We calculated the formation energy and volume per atom of 11 crystals of space group Cm that contain tin with r2SCAN. The calculations were run in VASP 6.6.1, and the results are collected in the table below. The mean atomic mass needs no calculation of this kind, since it is fixed by the formula of each crystal.

| crystal | formation energy (eV/atom) | mean atomic mass (u) | volume per atom (Å³) |
|---|---|---|---|
| Si5Ge4SnC2 | 0.22 | 47.8 | 18.2 |
| Si2Ge7Sn3 | 0.10 | 76.7 | 25.1 |
| Si3Ge4Sn3 | 0.09 | 73.1 | 25.1 |
| Si3Ge5Sn4 | 0.09 | 76.9 | 25.9 |
| SiGeSn | 0.09 | 73.1 | 25.5 |
| Si14GeSn | 0.04 | 36.5 | 21.0 |
| Si4SnC5 | -0.09 | 29.1 | 11.3 |
| Ge3Sn2Te4Se | -0.14 | 104.5 | 29.2 |
| Cu4GeSnTe6 | -0.15 | 100.9 | 27.8 |
| HfGeSn2N4 | -0.47 | 68.1 | 15.4 |
| Hf2Sn2SeS7 | -1.08 | 74.8 | 23.9 |

As a rule, crystals with a higher mean atomic mass also have a larger volume per atom, though the tendency is not strict. HfGeSn2N4 and Si14GeSn show an exception. The mean atomic mass is higher for HfGeSn2N4 (68.1 u, against 36.5 u for Si14GeSn), yet the volume per atom of HfGeSn2N4 is smaller: 15.4 Å³ against 21.0 Å³. The volume per atom ranges from 11.3 Å³ for Si4SnC5 to 29.2 Å³ for Ge3Sn2Te4Se.